**Maximum shift of a host atom and gap between filled and empty levels across sulfur vacancies**

Listed here are 9 sulfur vacancies, each with its maximum shift of a host atom and gap between filled and empty levels as calculated in Quantum ESPRESSO at the PBEsol level.

```
crystal     crystal structure                                               defect  max. shift of a host atom (Å)  gap between filled and empty levels (eV)
Na6S2ClO8F              Fm-3m                          S vacancy, cell of 35 atoms                          0.220                                       2.2
ZnCdSeS                   R3m                          S vacancy, cell of 27 atoms                          0.587                                       1.8
ZrS2                        –                   S vacancy, sheet, cell of 35 atoms                          0.387                                       0.0
CdZnS2                    R3m  S vacancy (next to 3 Cd and 1 Zn), cell of 27 atoms                          0.579                                       1.9
Sr2SnS4                  Ama2            S vacancy (3-fold site), cell of 27 atoms                          0.363                                       2.0
Pb5Se2S3                 R-3m            S vacancy (site 1 of 2), cell of 29 atoms                          0.087                                       0.2
Rb4GeS4                 P-43m                          S vacancy, cell of 35 atoms                          0.289                                       1.4
ZnCd3S4                    Cm            S vacancy (site 1 of 4), cell of 31 atoms                          0.677                                       1.2
Ti2SO                    Imm2                          S vacancy, cell of 31 atoms                          0.157                                       0.0
```

We could not find any clear connection between the gap between filled and empty levels and the maximum shift of a host atom in these crystals. For the 3 crystals that contain cadmium, the maximum shift of a host atom averages 0.614 Å, whereas the other crystals come to 0.251 Å on average. The largest maximum shift of a host atom in the table belongs to the S vacancy in ZnCd3S4 (0.677 Å), and the smallest to the S vacancy in Pb5Se2S3 (0.087 Å).